Films with (100) faces and their calculated electron affinity, minimum direct gap and ionisation energy

The electron affinity, minimum direct gap and ionisation energy of 11 films with (100) faces, calculated at the PBE+D3(BJ) level with CP2K, are listed in the table. The crystal structures were not relaxed in these calculations but taken from a prior relaxation with PBE.

```
crystal          crystal structure                    film  electron affinity (eV)  minimum direct gap (eV)  ionisation energy (eV)
Cu2GeSe3(100)                 Imm2                   4.0 Å                   4.106                    0.654                     4.8
LaLuO3(100)                   Pnma                   6.0 Å                   2.181                    2.907                     5.1
ZnSnN2(100)                 Pca2_1                   5.9 Å                   4.651                    0.690                     5.1
Cs2SeC2SN2(100)                  –  8 Å, Se at the surface                   1.470                    3.858                     5.3
GaInN2(100)                 Pmn2_1                   5.1 Å                   4.769                    0.557                     5.3
Bi2Se3(100)                   Pnma                  17.5 Å                   4.383                    1.050                     5.3
CsCSN(100)                       –   8 Å, S at the surface                   1.359                    4.082                     5.4
Al2GaAsN2(100)                P2_1                   5.2 Å                   3.920                    1.841                     5.5
Al5P4N(100)                   Imm2                   3.7 Å                   3.835                    2.493                     6.0
CsLiTeO4(100)                  I-4                   9.1 Å                   4.043                    2.673                     6.7
SnSiO4(100)                   P2_1                  13.9 Å                   5.454                    2.635                     8.1
```

The upper end of the minimum direct gap range is occupied by CsCSN(100) (4.082 eV) and the lower end by GaInN2(100) (0.557 eV). A larger electron affinity is generally accompanied by a smaller minimum direct gap, although the trend is not strict. An exception is provided by SnSiO4(100) and Cu2GeSe3(100): SnSiO4(100) has the larger electron affinity (5.454 eV against 4.106 eV), yet its minimum direct gap is larger (2.635 eV against 0.654 eV). A mean minimum direct gap of 3.538 eV is found for the 3 crystals that contain caesium, and of 1.603 eV for the others. Cu2GeSe3(100) and CsLiTeO4(100) have nearly the same electron affinity (4.106 eV and 4.043 eV) but clearly different minimum direct gaps (0.654 eV and 2.673 eV).